We calculated the band gap, density and volume per atom of 7 crystals that contain hydrogen with r2SCAN+D4, using VASP, and collected the results in the table below.

| crystal | band gap (eV) | density (g/cm³) | volume per atom (Å³) |
|---|---|---|---|
| LiH (rock salt) | 3.652 | 0.8 | 7.94 |
| LiHO (P4/nmm) | 5.006 | 1.6 | 8.40 |
| NaHO (Pbcm) | 4.418 | 2.4 | 9.29 |
| NaHO (P4/nmm) | 4.246 | 2.2 | 10.06 |
| NaHO (P2_1/m) | 3.780 | 2.2 | 10.17 |
| Li4H4SeSO10 (P1) | 5.162 | 2.4 | 10.37 |
| SrHF (half-Heusler) | 4.913 | 3.7 | 16.27 |

The calculations placed SrHF at the top of the range in density, with 3.7 g/cm³, and LiH at the bottom, with 0.8 g/cm³. Crystals with a higher density mostly showed a larger volume per atom as well. Against this tendency, the density of NaHO (Pbcm) (2.4 g/cm³) exceeded that of NaHO (P2_1/m) (2.2 g/cm³), while the volume per atom of NaHO (Pbcm), at 9.29 Å³, was smaller than that of NaHO (P2_1/m), at 10.17 Å³. In all comparisons, density was taken as the mean atomic mass divided by the volume per atom. Multiplying this ratio, in u per Å³, by 1.6605 gave values in g/cm³. Grouping the crystals showed a mean density of 1.6 g/cm³ for the 3 that contain lithium, against 2.6 g/cm³ for all others.